**Calculated minimum direct gap and electron affinity for films with (11-20) faces that contain sulfur**

The table lists the minimum direct gap and electron affinity of 20 films with (11-20) faces that contain sulfur, all calculated with LDA in GPAW 26.7.0. The atoms sit where a prior PBE relaxation put them.

| crystal | crystal structure | film | minimum direct gap (eV) | electron affinity (eV) |
|---|---|---|---|---|
| Be3Se2S(11-20) | – | 11 Å, S at the surface | 4.260 | 1.839 |
| ZnS(11-20) | wurtzite | 3.8 Å | 2.964 | 3.595 |
| CdZnS2(11-20) | P3m1 | 4.0 Å | 2.492 | 4.017 |
| MgZnSeS(11-20) | P3m1 | 8.1 Å | 2.400 | 3.969 |
| Ca2Zn2SeS3(11-20) | P3m1 | 6.3 Å | 2.223 | 3.168 |
| Mg3TeSeS(11-20) | P3m1 | 8.6 Å | 2.142 | 3.775 |
| MgCdSeS(11-20) | P3m1 | 8.4 Å | 1.958 | 4.324 |
| Cd2TeS(11-20) | – | 8 Å, Te at the surface | 1.692 | 4.163 |
| CdS(11-20) | – | 8 Å, S at the surface | 1.688 | 4.713 |
| SnPb2SeS2(11-20) | P3m1 | 4.3 Å | 1.476 | 3.577 |
| Cd2HgSeS2(11-20) | P3m1 | 6.4 Å | 1.195 | 4.736 |
| SnPbSeS(11-20) | R3m | 8.5 Å | 1.099 | 3.828 |
| CdHgS2(11-20) | – | 8 Å, S at the surface | 1.042 | 5.019 |
| GeSnTeS(11-20) | R3m | 8.3 Å | 1.002 | 4.211 |
| Cd2SeS(11-20) | R-3m | 4.0 Å | 0.972 | 4.613 |
| ZnHg2SeS2(11-20) | P3m1 | 8.3 Å | 0.921 | 4.990 |
| CdHg2S3(11-20) | P3m1 | 8.5 Å | 0.904 | 5.082 |
| CdHgSeS(11-20) | R3m | 8.6 Å | 0.901 | 5.003 |
| Al2CS(11-20) | R3m | 13.8 Å | 0.825 | 4.170 |
| CdHgTeS(11-20) | – | 8 Å, Te at the surface | 0.668 | 4.371 |

Minimum direct gap and electron affinity roughly move against each other: where the minimum direct gap is larger, the electron affinity is mostly smaller. Compare Cd2HgSeS2(11-20) and Al2CS(11-20). The minimum direct gap of Cd2HgSeS2(11-20) is larger (1.195 eV against 0.825 eV), but its electron affinity is larger (4.736 eV against 4.170 eV). CdHgS2(11-20) and CdHgTeS(11-20) break the trend too: CdHgS2(11-20) has the larger minimum direct gap, 1.042 eV against 0.668 eV, yet its electron affinity is larger, 5.019 eV against 4.371 eV. The electron affinity spans from Be3Se2S(11-20), at 1.839 eV, to CdHg2S3(11-20), at 5.082 eV. The mean electron affinity is 4.867 eV for the 6 crystals that contain mercury and 3.854 eV for all the others.